### Band gap and surface energy of films that contain bromine

The table lists band gap and surface energy for 10 films that contain bromine. All values were calculated with PBEsol in GPAW.

```
crystal	crystal structure	film	band gap (eV)	surface energy (J/m²)
Cs5Br4Cl(100)	I4/m	11.3 Å	4.1	0.13
SrHBr(100)	P4/nmm	12.5 Å	3.6	0.50
Cs3I2Br(110)	P4/mmm	6.3 Å	3.7	0.13
YTlBr4(010)	Cmmm	5.2 Å	3.2	0.04
Cs2SnI4Br2(110)	Imm2	19.8 Å	0.4	0.06
ZnCoAsBr(11-20)	R3m	7.0 Å	0.0	0.20
Li2BrCl(11-20)	P3m1	8.0 Å	5.3	0.20
CuBr(110)	zinc blende	3.9 Å	1.4	0.13
AlSnBrN2(100)	I-4m2	3.7 Å	0.0	0.37
Li4BrCl3(010)	C2/m	5.5 Å	4.3	0.39
```

Knowing the surface energy of a crystal here says little about its band gap. The mean surface energy is 0.11 J/m² among the 3 crystals that contain caesium. It is 0.26 J/m² among the others.